## Densities computed for a set of crystals of space group P-3m1

We ran PBE calculations in VASP on 11 crystals of space group P-3m1 and collected their densities in the table below. Keep in mind that the mean atomic mass is fixed by the formula and is not an output of the calculations.

```
crystal  density (g/cm³)  mean atomic mass (u)
Mg3S2                2.2                  27.4
Mg3O2                2.9                  21.0
Si2B3                3.1                  17.7
ScAlN2               4.0                  25.0
Ti3Ge2               5.3                  57.8
In2S                 5.4                  87.2
Co2Si3               5.6                  40.4
AlHgSe2              6.9                  96.4
Ti5WN6               7.2                  42.3
Ta3P2               11.8                 121.0
Hf5H2               12.5                 127.8
```

There is a rough trend in the table: a higher density mostly comes with a higher mean atomic mass. For Si2B3 and Mg3S2 the rule breaks down. The density is 3.1 g/cm³ for Si2B3 and 2.2 g/cm³ for Mg3S2, while the mean atomic mass is 17.7 u for Si2B3 and 27.4 u for Mg3S2, so the mean atomic mass of Si2B3 is lower.

The volume per atom of Mg3S2 is 21.1 Å³, against 9.4 Å³ for Si2B3. That is why Mg3S2 is the less dense of the two even though its atoms are heavier, as density is mean atomic mass divided by volume per atom. We see the same kind of break with Co2Si3 and Ti3Ge2 too. For density, Co2Si3 has 5.6 g/cm³ and Ti3Ge2 has 5.3 g/cm³, so the density of Co2Si3 is higher. For mean atomic mass, however, Co2Si3 has 40.4 u and Ti3Ge2 has 57.8 u, which means the mean atomic mass of Co2Si3 is lower. It may look odd that Ti3Ge2 is less dense than Co2Si3 while its atoms are heavier. The explanation is the volume per atom: 18.1 Å³ for Ti3Ge2 against 11.9 Å³ for Co2Si3. Since density is mean atomic mass over volume per atom, the extra room more than makes up for the heavier atoms. The highest density belongs to Hf5H2, with 12.5 g/cm³, and the lowest density to Mg3S2, with 2.2 g/cm³. The volumes here come from PBE, which usually gives them slightly larger than measured. The densities are therefore slightly too low.